Calculations with MS2 in GPAW 26.7.0 give the effective hole mass, effective electron mass and band gap of the 12 crystals that contain aluminium listed in the table below. All crystal structures were first relaxed with a different method, namely PBEsol, and then used in these calculations.

\begin{tabular}{lrrrr}
\hline
crystal & structure & hole mass (mₑ) & electron mass (mₑ) & band gap (eV) \\
\hline
AlBBiAs & R3m & 0.118 & 0.1 & 0.600 \\
Al6GaBAs8 & P3m1 & 0.263 & 0.2 & 0.555 \\
Al3SbAsP & P3m1 & 0.288 & 0.3 & 0.822 \\
Al5InAs6 & P3m1 & 0.293 & 0.3 & 1.185 \\
Al3As2P & P3m1 & 0.320 & 0.3 & 1.730 \\
Al2AsP & R3m & 0.325 & 0.3 & 1.730 \\
GaAlP2 & P3m1 & 0.349 & 0.3 & 1.921 \\
YScAlN3 & P3m1 & 0.440 & 0.3 & 0.603 \\
AlB3N4 & P-43m & 0.653 & 0.4 & 4.049 \\
YAlN2 & P-4m2 & 1.221 & 0.3 & 1.023 \\
YAlN2 & P3m1 & 1.951 & 0.2 & 1.968 \\
LiAlF4 & Cmmm & 3.295 & 0.6 & 8.101 \\
\hline
\end{tabular}

The effective hole mass spans a range from 0.118 mₑ for AlBBiAs up to 3.295 mₑ for LiAlF4. Crystals with a larger band gap tend to have a larger effective hole mass as well, though the rule is not without exceptions. Compare Al5InAs6 with YScAlN3. The band gap is 1.185 eV for Al5InAs6 and 0.603 eV for YScAlN3, so that of Al5InAs6 is larger. Even so, the effective hole mass of Al5InAs6, 0.293 mₑ, is smaller than that of YScAlN3, 0.440 mₑ. The same kind of exception appears when GaAlP2 is set beside YAlN2 (P-4m2). Here GaAlP2 has the larger band gap (1.921 eV, compared with 1.023 eV), and yet its effective hole mass is smaller (0.349 mₑ, compared with 1.221 mₑ). Taking the 6 crystals that contain arsenic on their own, we find a mean effective hole mass of 0.268 mₑ. For the remaining crystals the mean is 1.318 mₑ.